Calculated density of states near the Fermi level, maximum shift of a host atom and outward shift of the neighbours for point defects in crystals that contain selenium

Below you will find 14 point defects in crystals that contain selenium. Their density of states near the Fermi level, maximum shift of a host atom and outward shift of the neighbours were calculated with PBEsol, and VASP was the program used.

| crystal | crystal structure | defect | DOS within 0.4 eV of the Fermi level (states/eV per atom) | max. shift of a host atom (Å) | mean outward shift of neighbours (Å) |
|---|---|---|---|---|---|
| Sn4Te3SeS4 | R3m | S vacancy (site 1 of 2), cell of 23 atoms | 0.337 | 0.33 | 0.3 |
| ZnCuSe2 | R3m | Se-on-Cu antisite, cell of 28 atoms | 0.373 | 0.24 | 0.2 |
| TiSn3Se4S4 | C2/m | S vacancy (next to 2 Sn and 1 Ti), cell of 23 atoms | 0.222 | 0.53 | 0.2 |
| PdSe | NiAs type | Pd-on-Se antisite, cell of 36 atoms | 0.563 | 0.49 | 0.1 |
| PdSeS | P2_1/c | Se-on-S antisite, cell of 24 atoms | 0.224 | 0.07 | 0.1 |
| NiSe2 | Pa-3 | Ni-on-Se antisite, cell of 24 atoms | 0.690 | 0.27 | 0.0 |
| Nb4GaSe8 | F-43m | Nb vacancy, cell of 25 atoms | 0.517 | 0.16 | 0.0 |
| Ni4As3Se5 | R3 | As-on-Se antisite (site 3 of 3), cell of 24 atoms | 0.504 | 0.02 | 0.0 |
| Nb5Se4 | I4/m | Nb-on-Se antisite, cell of 27 atoms | 0.555 | 0.17 | 0.0 |
| ZrTiSeC | R3m | Ti-on-Zr antisite, cell of 28 atoms | 0.397 | 0.08 | 0.0 |
| InAuSe2 | R3m | Au-on-In antisite, cell of 28 atoms | 0.193 | 0.15 | -0.1 |
| PtSe2 | CdI2 type | Pt-on-Se antisite, cell of 27 atoms | 0.250 | 0.27 | -0.1 |
| Li2Mg3As2Se | P4/mmm | Se vacancy, cell of 31 atoms | 0.219 | 0.25 | -0.1 |
| Ta4GaSe8 | F-43m | Ga-on-Se antisite (3-fold site), cell of 26 atoms | 0.390 | 0.23 | -0.2 |

Looking down the column, the Ni-on-Se antisite in NiSe2 has the highest density of states near the Fermi level in the table (0.690 states/eV per atom), while the Au-on-In antisite in InAuSe2 has the lowest (0.193 states/eV per atom). A first guess might be that density of states near the Fermi level and outward shift of the neighbours go together, but in this table they show no clear relation.

Here is another way to group the data. Taking only the 3 crystals that contain sulfur, the mean density of states near the Fermi level is 0.261 states/eV per atom. All the others give 0.423 states/eV per atom. Two crystals, the S vacancy in TiSn3Se4S4 and the Se vacancy in Li2Mg3As2Se, have nearly equal density of states near the Fermi level (0.222 states/eV per atom, 0.219 states/eV per atom). Their outward shift of the neighbours, on the other hand, is clearly different: 0.2 Å compared with -0.1 Å.